For 10 crystals that contain niobium, the shortest interatomic distance and band gap were calculated with r2SCAN, using the unnamed code. The values are given in the table below.

| crystal | structure | shortest distance (Å) | band gap (eV) |
|---|---|---|---|
| Nb3Ru | Fm-3m | 2.785 | 0.0 |
| LiNbSe2 | P6_3/mmc | 2.625 | 0.7 |
| NbAs | I4_1md | 2.624 | 0.0 |
| NbSi2 | P6_222 | 2.560 | 0.0 |
| NbC | rock salt | 2.241 | 0.0 |
| NbN | rock salt | 2.206 | 0.0 |
| KNbO3 | cubic perovskite | 1.998 | 1.9 |
| NaNbO3 | cubic perovskite | 1.974 | 2.1 |
| LiNbO3 | R3c | 1.878 | 4.0 |
| KNbO3 | P4mm | 1.845 | 2.0 |

Although the shortest interatomic distance of LiNbO3 (1.878 Å) is close to that of KNbO3 (P4mm) (1.845 Å), their band gap differs clearly: 4.0 eV against 2.0 eV. A larger shortest interatomic distance tends to go with a smaller band gap in this table. This does not hold for LiNbSe2 and NbC. The shortest interatomic distance of LiNbSe2 is larger (2.625 Å against 2.241 Å), but its band gap is larger (0.7 eV against 0.0 eV). The 4 crystals that contain oxygen have a mean band gap of 2.5 eV, the others one of 0.1 eV.